## Numerical experiment: substitution energy, change in volume per atom and distance to the site's neighbours of cobalt-doped crystals

The table lists the substitution energy, change in volume per atom and distance to the site's neighbours of 12 cobalt-doped crystals, all calculated with PET-OMat-S in UPET 0.3.1.

```json
[
  {"crystal": "Ag", "crystal structure": "hcp", "defect": "Co-doped, cell of 36 atoms", "substitution energy (eV)": 1.42, "change in volume (%)": -0.9, "mean distance to neighbours (Å)": 2.883},
  {"crystal": "MgTiNi2Sb2", "crystal structure": "I-42d", "defect": "Co-doped, cell of 24 atoms", "substitution energy (eV)": 0.20, "change in volume (%)": -0.1, "mean distance to neighbours (Å)": 2.576},
  {"crystal": "Ni5Pd", "crystal structure": "C2/m", "defect": "Co-doped, cell of 36 atoms", "substitution energy (eV)": 0.03, "change in volume (%)": 0.0, "mean distance to neighbours (Å)": 2.552},
  {"crystal": "YNi2", "crystal structure": "cubic Laves", "defect": "Co-doped, cell of 24 atoms", "substitution energy (eV)": 0.42, "change in volume (%)": -0.2, "mean distance to neighbours (Å)": 2.521},
  {"crystal": "Sn", "crystal structure": "diamond", "defect": "Co-doped, cell of 32 atoms", "substitution energy (eV)": 1.67, "change in volume (%)": -2.7, "mean distance to neighbours (Å)": 2.504},
  {"crystal": "MnAlFe2", "crystal structure": "Heusler", "defect": "Co-doped, cell of 32 atoms", "substitution energy (eV)": -0.25, "change in volume (%)": 0.0, "mean distance to neighbours (Å)": 2.460},
  {"crystal": "Fe6Si", "crystal structure": "R-3m", "defect": "Co-doped, cell of 28 atoms", "substitution energy (eV)": 0.10, "change in volume (%)": 0.1, "mean distance to neighbours (Å)": 2.441},
  {"crystal": "TiNiSi4", "crystal structure": "R-3m", "defect": "Co-doped, cell of 24 atoms", "substitution energy (eV)": -0.28, "change in volume (%)": -0.5, "mean distance to neighbours (Å)": 2.331},
  {"crystal": "Si3Ge", "crystal structure": "Cmcm", "defect": "Co-doped, cell of 32 atoms", "substitution energy (eV)": 1.80, "change in volume (%)": -0.9, "mean distance to neighbours (Å)": 2.252},
  {"crystal": "LiFeP", "crystal structure": "P4/nmm", "defect": "Co-doped, cell of 24 atoms", "substitution energy (eV)": -0.27, "change in volume (%)": -0.3, "mean distance to neighbours (Å)": 2.219},
  {"crystal": "Ti2VN3", "crystal structure": "I4/mmm", "defect": "Co-doped, cell of 30 atoms", "substitution energy (eV)": 2.33, "change in volume (%)": 0.3, "mean distance to neighbours (Å)": 2.131},
  {"crystal": "Fe3C", "crystal structure": "Pnma", "defect": "Co-doped, cell of 32 atoms", "substitution energy (eV)": 0.02, "change in volume (%)": -0.1, "mean distance to neighbours (Å)": 1.974}
]
```

As far as this table goes, the substitution energy does not follow the distance to the site's neighbours in any clear way. Dividing the table by whether the crystals contain iron gives a mean substitution energy of -0.10 eV for the 4 that do and 0.95 eV for those that do not.

Co-doped Ti2VN3 shows the highest substitution energy in the table (2.33 eV), Co-doped TiNiSi4 the lowest (-0.28 eV). Similar values of distance to the site's neighbours need not imply similar values of substitution energy: Co-doped YNi2 and Co-doped Sn have 2.521 Å and 2.504 Å, but 0.42 eV and 1.67 eV. The defects are treated as neutral, and the pure elements serve as the reference for the atoms exchanged.